We calculated the change in volume per atom, substitution energy and distance to the site's neighbours of 13 point defects in crystals that contain cadmium with PET-MAD-S 1.6 in UPET and list the results below.

| crystal | crystal structure | defect | change in volume (%) | substitution energy (eV) | mean distance to neighbours (Å) |
|---|---|---|---|---|---|
| InCdSbS | R3m | Cu-doped, cell of 28 atoms | −2.77 | 1.129 | 2.470 |
| CdPbS2 | R-3m | In-doped, cell of 28 atoms | −1.40 | 0.173 | 2.730 |
| CdTe | C2 | Al-doped, −1.5% biaxial strain in the (10-10) plane, cell of 24 atoms | −1.24 | 0.447 | 2.697 |
| Cd3HgSe4 | P3m1 | Al-doped, cell of 32 atoms | −1.17 | −0.438 | 2.458 |
| Cd | hcp | Au-doped, cell of 36 atoms | −1.08 | −0.415 | 3.094 |
| CdHgTeS | R3m | P-doped, cell of 28 atoms | −0.36 | 1.014 | 2.485 |
| ZnCd2Hg3Te3S3 | Cm | P-doped, cell of 36 atoms | −0.20 | 0.935 | 2.323 |
| CdS | wurtzite | In-doped, cell of 36 atoms | 0.06 | 0.226 | 2.499 |
| HgCdTe2 | P3m1 | In-doped, cell of 36 atoms | 0.29 | −0.724 | 2.833 |
| Cd3Hg3Se5S | P3m1 | Br-doped, cell of 36 atoms | 0.78 | −0.309 | 2.934 |
| CdPbTeS | R3m | Al-doped, cell of 28 atoms | 1.37 | −0.168 | 2.786 |
| CdSnP2 | R3m | Sb-doped, cell of 28 atoms | 2.00 | 1.346 | 2.693 |
| ZnCdO2 | R-3m | Au-doped, cell of 28 atoms | 2.58 | 3.388 | 2.264 |

The change in volume per atom ranges from −2.77 % for Cu-doped InCdSbS to 2.58 % for Au-doped ZnCdO2. The substitution energy and the change in volume per atom show no clear relation in this table. The defects carry no charge, and their energies assume exchange of atoms with the pure elements.